I used CP2K with PBE to calculate the work function and surface energy for 10 films with (010) faces. The table gives the values I obtained.

```
crystal        crystal structure    film  work function (eV)  surface energy (J/m²)
PdTeSe(010)                 C2/m   5.9 Å                4.86                   0.55
NiSb2(010)                  Pnnm   6.4 Å                4.44                   0.85
CuAu(010)                   C2/m  13.7 Å                4.75                   1.16
Cu2GeSe3(010)               Imm2  17.8 Å                4.78                   0.24
Hf3WO8(010)                 Cmmm  10.4 Å                3.26                   0.77
ZrTiNbN3(010)               Imm2   6.6 Å                2.79                   1.29
AlAu(010)                 P2_1/m   5.2 Å                4.31                   1.00
Ta3Nb(010)                  Cmmm   7.1 Å                4.91                   2.34
Zr2HfCN2(010)               Imm2   6.9 Å                2.69                   1.56
Ta2WMo3(010)                Amm2   4.6 Å                4.56                   2.74
```

For these crystals, knowing the surface energy does not tell me much about the work function. I found the highest surface energy for Ta2WMo3(010), at 2.74 J/m², while the lowest belongs to Cu2GeSe3(010), at 0.24 J/m².